### Crystals of the CsCl type and their calculated density of states near the Fermi level and Fermi velocity

For 10 crystals of the CsCl type, the table gives the density of states near the Fermi level and Fermi velocity. These are calculated values, obtained with LDA in Quantum ESPRESSO 7.5. Before these calculations, the structures were relaxed with a different method, PBEsol. We include the mean atomic mass for reference. It comes from the chemical formula, not from the calculations.

| crystal | DOS within 0.2 eV of the Fermi level (states/eV per atom) | mean Fermi velocity (×10⁵ m/s) | mean atomic mass (u) |
|---|---|---|---|
| CoNi | 1.85 | 2.1 | 58.8 |
| CoSi | 0.98 | 2.6 | 43.5 |
| CoOs | 1.73 | 3.0 | 124.6 |
| MnFe | 1.19 | 3.0 | 55.4 |
| MnNi | 0.83 | 3.4 | 56.8 |
| BeNi | 0.47 | 4.6 | 33.9 |
| MnRu | 0.72 | 4.6 | 78.0 |
| TaNb | 1.45 | 5.4 | 136.9 |
| AuSn | 0.42 | 12.4 | 157.8 |
| ZnAu | 0.23 | 14.9 | 131.2 |

Of all the crystals in the table, ZnAu has the highest Fermi velocity, 14.9 ×10⁵ m/s, and CoNi the lowest, 2.1 ×10⁵ m/s. Crystals with a higher Fermi velocity mostly have a lower density of states near the Fermi level.

One exception: TaNb has a higher Fermi velocity than MnNi (5.4 ×10⁵ m/s against 3.4 ×10⁵ m/s), while its density of states near the Fermi level is higher (1.45 states/eV per atom against 0.83 states/eV per atom). Of the crystals in the table, 3 contain cobalt. Their mean Fermi velocity is 2.6 ×10⁵ m/s, while that of the others is 6.9 ×10⁵ m/s.